Films with (11-20) faces that contain aluminium: calculated surface energy and mean nearest-neighbour distance

The table below summarises the surface energy and mean nearest-neighbour distance of 8 films with (11-20) faces that contain aluminium. All values were obtained from PET-OMAD-S calculations performed in UPET 0.3.1.

| crystal | crystal structure | film | surface energy (J/m²) | mean nearest-neighbour distance (Å) |
|---|---|---|---|---|
| Al2GaSb3(11-20) | P3m1 | 8.8 Å | 0.57 | 2.65 |
| AlGa3SbAs3(11-20) | P3m1 | 6.2 Å | 0.57 | 2.46 |
| Al4Sb3As(11-20) | R3m | 8.5 Å | 0.59 | 2.58 |
| Al(11-20) | hcp | 15.8 Å | 1.09 | 2.77 |
| AlB3As2P2(11-20) | R3m | 8.5 Å | 1.14 | 2.01 |
| ScAlN2(11-20) | P3m1 | 8.3 Å | 1.52 | 1.90 |
| AlBN2(11-20) | R3m | 4.3 Å | 1.69 | 1.57 |
| AlGaInN3(11-20) | P3m1 | 4.9 Å | 1.71 | 1.89 |

The surface energy and the mean nearest-neighbour distance broadly move in opposite directions: where the former is higher, the latter is usually smaller. Comparing Al(11-20) with AlGa3SbAs3(11-20) illustrates a departure from the trend. With a surface energy of 1.09 J/m² against 0.57 J/m², Al(11-20) might be expected to follow the pattern, yet its mean nearest-neighbour distance of 2.77 Å is larger than the 2.46 Å found for AlGa3SbAs3(11-20). Among the 3 crystals that contain antimony, the mean surface energy is 0.58 J/m². The remaining crystals have a mean of 1.43 J/m².